# Minimum direct gap, volume per atom and density of crystals of four elements

The table lists minimum direct gap, volume per atom and density for 7 crystals of four elements, calculated with PBE+D4+U in VASP. The mean atomic mass is not a calculated result. It follows from the formula.

```
crystal,structure,minimum direct gap (eV),mean atomic mass (u),volume per atom (Å³),density (g/cm³)
MgAlInO4,R3m,2.8,32.9,11.28,4.840
ZnAlInO4,R3m,2.3,38.7,11.18,5.754
Cs2AlCuCl6,Fm-3m,1.9,56.9,24.87,3.799
Ga2Cu2SeS3,C2,1.4,55.2,19.21,4.773
AlInCdO4,R3m,1.1,45.5,12.42,6.078
Cs2AlCuBr6,Fm-3m,1.0,83.6,29.21,4.751
In2Cu2SeS3,C2,0.7,66.5,21.86,5.051
```

Crystals with a higher mean atomic mass mostly have a smaller minimum direct gap. Compare Cs2AlCuCl6 and AlInCdO4: mean atomic mass 56.9 u against 45.5 u, minimum direct gap 1.9 eV against 1.1 eV. Here the higher mean atomic mass comes with a minimum direct gap that is larger. The 3 crystals that contain oxygen have a mean minimum direct gap of 2.1 eV, the others one of 1.2 eV. MgAlInO4 has the largest minimum direct gap in the table (2.8 eV), In2Cu2SeS3 the smallest (0.7 eV).